Density of states near the Fermi level and formation energy in crystals of three elements

Calculations with PBEsol in VASP 6.6.1 provide the density of states near the Fermi level and formation energy of the 10 crystals of three elements compiled below.

```
crystal,structure,DOS within 0.2 eV of the Fermi level (states/eV per atom),formation energy (eV/atom)
TaVCo4,F-43m,1.7,-0.17
Ta6AlPt,Pm-3,1.2,-0.29
In2CoAu,P3m1,0.9,0.25
AlFe3N4,R3m,0.7,-0.49
Sc3GeSn,Pm-3m,0.6,-0.44
Al3Co2Ag,P2/m,0.5,-0.27
ZnReS4,P2/m,0.5,-0.32
InAu2Sb,Pmmn,0.3,-0.16
NiHS2,Cmcm,0.3,-0.26
Ga3InN4,Pm-3m,0.1,-0.01
```

- The density of states near the Fermi level ranges from 0.1 states/eV per atom for Ga3InN4 to 1.7 states/eV per atom for TaVCo4.
- No clear relation between density of states near the Fermi level and formation energy is apparent in this table.
- The 3 crystals that contain cobalt have a mean density of states near the Fermi level of 1.0 states/eV per atom, the others one of 0.5 states/eV per atom.